Below are minimum optical phonon frequency, lattice parameter a, maximum zone-centre phonon frequency without LO shift and density of 17 crystals of space group P-31m. All values come from PBEsol calculations in VASP.

```
crystal,min. optical phonon at Γ (cm⁻¹),a (Å),"max. phonon at Γ, no LO shift (cm⁻¹)",density (g/cm³)
SrW2O6,-117.4,5.351,626.5,7.18
La2MoO6,-106.7,5.754,763.2,6.01
Mg5ZnTe6,44.5,7.213,291.4,5.21
BaW2O6,67.2,5.408,670.2,7.26
PbSb2O6,76.0,5.334,640.2,6.87
SnSb2O6,79.2,5.329,630.9,5.93
SrBi2O6,81.7,5.581,558.6,6.93
BaSb2O6,91.0,5.335,642.8,5.59
HgAs2O6,98.2,4.907,704.0,7.10
NiSb2O6,102.1,5.184,635.0,6.49
SrSb2O6,125.1,5.304,647.7,5.41
SrAs2O6,127.4,4.902,727.3,4.89
CdP2O6,143.9,4.543,879.1,5.11
Li2ZrF6,161.0,4.967,573.5,3.67
PtAs2O6,163.0,4.942,569.1,7.64
Li2SnF6,166.3,4.954,551.2,4.22
Al2MoO6,255.7,4.766,830.5,4.87
```

Al2MoO6 has the highest minimum optical phonon frequency in the table, 255.7 cm⁻¹. The lowest minimum optical phonon frequency, -117.4 cm⁻¹, belongs to SrW2O6. The minimum optical phonon frequency and the lattice parameter a largely run against each other: a higher minimum optical phonon frequency usually comes with a smaller lattice parameter a. Against this tendency, Li2ZrF6 has a higher minimum optical phonon frequency than HgAs2O6 (161.0 cm⁻¹ against 98.2 cm⁻¹) and still a larger lattice parameter a (4.967 Å against 4.907 Å). The tendency also fails for Li2SnF6 and SrAs2O6. With minimum optical phonon frequency values of 166.3 cm⁻¹ and 127.4 cm⁻¹, Li2SnF6 has the higher minimum optical phonon frequency, yet its lattice parameter a, 4.954 Å, is larger than that of SrAs2O6, 4.902 Å. The minimum optical phonon frequency decreases at every step down the group: SrAs2O6 127.4 cm⁻¹, SrSb2O6 125.1 cm⁻¹, SrBi2O6 81.7 cm⁻¹.

Negative frequencies in the table denote imaginary modes, so the structure is not stable in this form.